## Computed formation energy, density and mean nearest-neighbour distance for crystals that contain tantalum

Below are 18 crystals that contain tantalum. Their formation energy, density and mean nearest-neighbour distance were calculated with SevenNet-l3i5. The program was SevenNet. The column with the mean atomic mass needs no calculation. The formula determines it.

| crystal | structure | formation energy (eV/atom) | mean atomic mass (u) | density (g/cm³) | mean nearest-neighbour distance (Å) |
|---|---|---|---|---|---|
| TaMo | CsCl type | -0.24 | 138.45 | 13.584 | 2.801 |
| HfTaN2 | P-6m2 | -1.46 | 96.86 | 14.316 | 2.224 |
| NaTaN2 | R-3m | -0.95 | 57.99 | 7.905 | 2.221 |
| Ta9Co2S6 | P-62m | -0.76 | 114.05 | 10.457 | 2.458 |
| ZrTa | Cmmm | 0.20 | 136.09 | 11.119 | 2.950 |
| Ta2Nb3C5 | P-6m2 | -0.16 | 70.07 | 9.918 | 2.281 |
| TaNb2C3 | Immm | -0.57 | 67.13 | 9.801 | 2.242 |
| TaWN2 | P3m1 | -0.41 | 98.20 | 13.045 | 1.960 |
| TaRu | CsCl type | -0.31 | 141.01 | 14.573 | 2.753 |
| LaTaGe2O6 | P4/mmm | -1.59 | 56.11 | 5.939 | 2.172 |
| LuTaO4 | P2/c | -3.29 | 69.99 | 9.226 | 1.985 |
| TaNbW2Mo2 | Amm2 | -0.11 | 138.91 | 13.785 | 2.738 |
| Li3Ta2NbO9 | P-3m1 | -2.50 | 41.31 | 5.450 | 2.071 |
| ScTaSiGe | Pmc2_1 | -0.54 | 81.66 | 7.954 | 2.579 |
| TaNbO5 | I4mm | -2.57 | 50.55 | 4.309 | 1.924 |
| TaInSn2O6 | P4/mmm | -1.70 | 62.92 | 7.426 | 2.166 |
| Cs3Ta2NbO9 | P-3m1 | -2.31 | 66.50 | 7.706 | 2.243 |
| LiTaSiO5 | C2/c | -2.75 | 37.00 | 4.973 | 1.761 |

The largest mean nearest-neighbour distance in the table belongs to ZrTa, at 2.950 Å. The smallest belongs to LiTaSiO5, at 1.761 Å. As a rule, a larger mean nearest-neighbour distance goes with a higher formation energy in this table. Not every pair follows the trend. For Cs3Ta2NbO9, the mean nearest-neighbour distance is 2.243 Å and the formation energy is -2.31 eV/atom. For TaWN2, they are 1.960 Å and -0.41 eV/atom. So Cs3Ta2NbO9 has the larger mean nearest-neighbour distance but the lower formation energy. Compare TaNb2C3 with Cs3Ta2NbO9. The mean nearest-neighbour distance is almost equal, 2.242 Å against 2.243 Å. The formation energy is not, -0.57 eV/atom against -2.31 eV/atom.